## Mean nearest-neighbour distance and density in a set of crystals that contain lead

For 13 crystals that contain lead, the mean nearest-neighbour distance and density were obtained from MACE-MPA-0 calculations carried out with MACE 0.3.16, and the results are collected in the following table.

| crystal | mean nearest-neighbour distance (Å) | density (g/cm³) |
|---|---|---|
| Li2PbO2 (C2/c) | 1.95 | 5.58 |
| SiGePb2C4 (P3m1) | 2.02 | 7.90 |
| TaRuPb2O6 (Pmm2) | 2.09 | 9.71 |
| HfPbO3 (R3m) | 2.13 | 9.82 |
| SnPbO3 (R3m) | 2.13 | 8.63 |
| Si4Pb (I-4m2) | 2.45 | 4.41 |
| Ge3PbSe2S2 (Imm2) | 2.55 | 5.29 |
| MgPbS2 (P-4m2) | 2.59 | 4.19 |
| La2SnPbS6 (I4/m) | 2.63 | 5.13 |
| ZnPb2Se2S (I-4m2) | 2.70 | 5.66 |
| Hg2Pb2SeS3 (R3m) | 2.71 | 6.30 |
| InPbBiTe4 (I-4m2) | 3.03 | 6.82 |
| TlPb2 (P6/mmm) | 3.34 | 10.66 |

No clear relation between the mean nearest-neighbour distance and the density appears in this table. At the upper end of the range of mean nearest-neighbour distances stands TlPb2 with 3.34 Å, and at the lower end Li2PbO2 with 1.95 Å. Whether each of these crystals can actually be made is not settled by such calculations, and some are known only on paper.